The following table gives calculated values of maximum gap near the Fermi level, substitution energy and maximum atomic spin moment for 11 point defects in crystals that contain silver. All values were obtained with r2SCAN in VASP.

\begin{tabular}{lrrrrr}
\hline
crystal & crystal structure & defect & max. gap near the Fermi level (eV) & substitution energy (eV) & max. spin moment of an atom (μB) \\
\hline
AgAuF4 & I4/mcm & Pb-doped, cell of 24 atoms & 1.50 & -2.69 & 0.166 \\
Cu2AgPS4 & Pmn2\_1 & Br-doped, cell of 32 atoms & 0.80 & 0.85 & 0.187 \\
ZnAg2GeTe4 & I-4 & V-doped, cell of 32 atoms & 0.44 & -0.25 & 1.708 \\
AgBC4N4 & P-43m & Zn-doped, cell of 40 atoms & 4.34 & 3.16 & 0.160 \\
Cs2AgBiBr6 & Fm-3m & Te-doped, cell of 30 atoms & 1.02 & 2.49 & 0.448 \\
BeAg2SnS4 & I-4 & V-doped, cell of 32 atoms & 0.49 & -1.19 & 1.143 \\
AlAgS2 & I-42d & Ti-doped, cell of 32 atoms & 1.25 & 0.12 & 0.858 \\
InCd2AgS4 & I-42m & Ti-doped, cell of 40 atoms & 1.27 & -1.20 & 0.834 \\
AlAgO2 & R-3m & P-doped, cell of 52 atoms & 0.76 & 7.21 & 0.328 \\
Ga2Ag2Te3S & C2 & Sb-doped, cell of 32 atoms & 0.47 & 1.11 & 0.234 \\
CrAgSe2 & R3m & Rb-doped, cell of 28 atoms & 0.46 & -1.17 & 3.219 \\
\hline
\end{tabular}

As a rule, though with some exceptions, the crystals with a larger maximum gap near the Fermi level are those with a smaller maximum atomic spin moment. One departure concerns Ti-doped AlAgS2 and Sb-doped Ga2Ag2Te3S. With a maximum gap near the Fermi level of 1.25 eV, Ti-doped AlAgS2 exceeds Sb-doped Ga2Ag2Te3S (0.47 eV), while its maximum atomic spin moment, at 0.858 μB, is larger than that of Sb-doped Ga2Ag2Te3S, at 0.234 μB. Another such case is that of Ti-doped InCd2AgS4 and Br-doped Cu2AgPS4. The maximum gap near the Fermi level of Ti-doped InCd2AgS4, 1.27 eV, is larger than that of Br-doped Cu2AgPS4, 0.80 eV, whereas the maximum atomic spin moment of Ti-doped InCd2AgS4 (0.834 μB) is larger than that of Br-doped Cu2AgPS4 (0.187 μB). The maximum atomic spin moment ranges from 0.160 μB for Zn-doped AgBC4N4 to 3.219 μB for Rb-doped CrAgSe2.

The defects considered are neutral, and their energies refer to atoms exchanged with the pure elements.